Films that contain phosphorus: mean nearest-neighbour distance and surface energy

For 15 films that contain phosphorus, the mean nearest-neighbour distance and surface energy were calculated with PET-MAD-S 1.6, using UPET. The results are collected in the table that follows.

\begin{tabular}{lrrrr}
\hline
crystal & crystal structure & film & mean nearest-neighbour distance (Å) & surface energy (J/m²) \\
\hline
GaBP2(11-20) & P3m1 & 7.1 Å & 2.03 & 0.693 \\
LaRu2P2(101) & I4/mmm & 3.8 Å & 2.43 & 1.683 \\
In2PN(11-20) & P3m1 & 7.6 Å & 2.20 & 0.516 \\
Ba4P2O(110) & Cmce & 9.7 Å & 2.79 & 0.622 \\
SrSnP(100) & P4/nmm & 8.6 Å & 2.63 & 0.746 \\
CaCuP(11-20) & P6\_3/mmc & 6.0 Å & 2.45 & 1.315 \\
Ga5As4P(11-20) & R3m & 4.0 Å & 2.38 & 0.577 \\
CuSi2P3(11-20) & P3m1 & 3.7 Å & 2.17 & 0.528 \\
Ca2P(10-11) & R-3m & 7.1 Å & 2.76 & 0.643 \\
Al6As5P(10-10) & P31m & 12.0 Å & 2.41 & 0.778 \\
AlGa2AsP2(010) & Cm & 3.9 Å & 2.31 & 0.691 \\
RuP(100) & Pnma & 8.2 Å & 2.29 & 2.256 \\
In4AsP3(010) & Cm & 10.5 Å & 2.54 & 0.604 \\
WP(11-20) & WC type & 8.0 Å & 2.40 & 2.419 \\
Al2AsP(11-20) & P3m1 & 4.0 Å & 2.32 & 0.694 \\
\hline
\end{tabular}

Of all the entries, Ba4P2O(110) shows the largest mean nearest-neighbour distance and GaBP2(11-20) the smallest: 2.79 Å against 2.03 Å. Within this set, surface energy and mean nearest-neighbour distance vary without an evident link.